The effective electron mass and band gap in this table come from PW91 calculations in GPAW and cover 12 crystals of space group P3m1. All structures come from an earlier relaxation with PBE.

| crystal | electron mass (mₑ) | band gap (eV) |
|---|---|---|
| Pb8Te3Se4S | 0.54 | 1.0 |
| CdPbS2 | 0.42 | 1.2 |
| Si7SnC8 | 0.39 | 0.9 |
| AlInB2N4 | 0.38 | 0.6 |
| Al6AsP5 | 0.35 | 1.6 |
| Al5Ga2BN8 | 0.31 | 3.0 |
| K2Pb2SbP | 0.27 | 0.3 |
| CuAgBr2 | 0.14 | 0.4 |
| AlGa5In2N8 | 0.13 | 0.6 |
| Mg2Zn3Hg3S8 | 0.11 | 0.4 |
| Zn5Hg3S8 | 0.09 | 0.5 |
| MgZn2Hg3S6 | 0.07 | 0.3 |

As a rule, the larger the band gap, the larger the effective electron mass, although the trend is not strict. One exception is Zn5Hg3S8: its band gap is larger than that of K2Pb2SbP (0.5 eV against 0.3 eV), yet its effective electron mass is smaller (0.09 mₑ against 0.27 mₑ). Al5Ga2BN8 and Pb8Te3Se4S likewise do not fit. Of the two, Al5Ga2BN8 has the larger band gap, 3.0 eV as opposed to 1.0 eV, yet I get an effective electron mass of 0.31 mₑ for Al5Ga2BN8, which is smaller than the 0.54 mₑ of Pb8Te3Se4S. For the crystals that contain aluminium, 4 in all, the band gap averages 1.4 eV. For the remaining ones it averages 0.6 eV. I expect the PW91 band gaps to be on the small side, since PW91 usually gives smaller gaps than measurement.